We calculated the volume per atom, shear modulus and longitudinal speed of sound of 8 crystals that contain mercury with SevenNet-l3i5, using SevenNet 0.13.0. The values are collected below. Not every crystal listed here is known to be possible to make, and some exist only as calculations.

```
crystal      structure  volume per atom (Å³)  shear modulus (GPa)  longitudinal speed of sound (km/s)
Hg5Te4S            R3m                 34.94                   12                                2.62
CdHg4Te5         I-4m2                 36.85                   12                                2.66
ZnHg5Te3Se3         Cm                 32.61                   11                                2.71
Cu2HgSnTe4        Ama2                 31.04                   14                                3.06
Cd4Hg2TeSe5       P3m1                 31.29                   12                                3.07
MgHg3Se2S2         R3m                 27.94                   14                                3.18
Cd2Hg2SeS3        P3m1                 27.62                   14                                3.37
Lu4MgHgS8        F-43m                 24.24                   24                                4.10
```

Sorting by volume per atom roughly reverses the order by longitudinal speed of sound: a larger volume per atom mostly goes with a lower longitudinal speed of sound. CdHg4Te5 goes against this tendency. Its volume per atom is larger than that of Hg5Te4S (36.85 Å³ against 34.94 Å³), yet its longitudinal speed of sound is higher (2.66 km/s against 2.62 km/s).